**Maximum atomic spin moment and band gap of crystals that contain vanadium**

We calculate the maximum atomic spin moment and band gap of 10 crystals that contain vanadium with LDA+U in VASP 6.6.1 and collect the values in the table below. All structures were relaxed with r2SCAN before these calculations. We obtain the mean atomic mass from the formula, not from the calculations.

```
crystal     structure  mean atomic mass (u)  max. spin moment of an atom (μB)  band gap (eV)
Ca2TiVO6       P4/mmm                    27                             1.019            0.0
Nb3VO8           Cmmm                    38                             2.168            0.0
V2WMoO10          P-4                    39                             0.986            1.4
Hf2TiVO8           Cm                    49                             1.030            2.2
HfVO4            R-3m                    49                             1.183            0.0
HfVO4         P-42_1m                    49                             1.002            0.6
TiVPb2O6       P4/mmm                    61                             1.111            0.0
CsVBr3       P6_3/mmc                    85                             2.701            2.7
Cs2V2I3Br3      P-6m2                    99                             2.705            2.7
CsVI3        P6_3/mmc                   113                             2.711            2.7
```

In most pairs of crystals, the one with the higher mean atomic mass also has the larger maximum atomic spin moment. Hf2TiVO8 and Nb3VO8 go against this tendency: Hf2TiVO8 has the higher mean atomic mass (49 u against 38 u), yet its maximum atomic spin moment is smaller (1.030 μB against 2.168 μB).